Values of electron affinity, minimum direct gap and ionisation energy in films with (100) faces

The electron affinity, minimum direct gap and ionisation energy of 8 films with (100) faces are given in the table. All of them were obtained from calculations with HSE06@PBE in GPAW 26.7.0. The crystal structures themselves had been relaxed beforehand with a different method, r2SCAN.

```
crystal         crystal structure             film  electron affinity (eV)  minimum direct gap (eV)  ionisation energy (eV)
SiO2(100)                  rutile            4.2 Å                    3.54                     6.70                  10.243
HfO2(100)                  Pca2_1            7.8 Å                    2.42                     5.94                   8.364
ZrO2(100)                P4_2/nmc            7.2 Å                    1.71                     5.41                   7.078
Ga2O3(100)                   C2/m           11.9 Å                    4.39                     3.94                   8.328
SiGe2(100)                   Imma  5.9 Å, H-capped                    2.81                     2.18                   4.996
Si3Sn(100)                   P2/m  5.7 Å, H-capped                    3.23                     2.02                   5.213
ZnCdHgTe3(100)               Imm2            9.0 Å                    3.73                     1.77                   5.496
Ga5As4P(100)                 Imm2            6.0 Å                    4.60                     1.15                   5.482
```

There is a tendency for a higher ionisation energy to go with a larger minimum direct gap. It is a tendency, not a strict rule. An example that does not fit is ZnCdHgTe3(100), whose ionisation energy of 5.496 eV is higher than the 4.996 eV of SiGe2(100), while its minimum direct gap, at 1.77 eV, is smaller than the 2.18 eV of SiGe2(100). Averaged over the 4 crystals that contain oxygen, the minimum direct gap is 5.50 eV. For the remaining crystals the mean is 1.78 eV.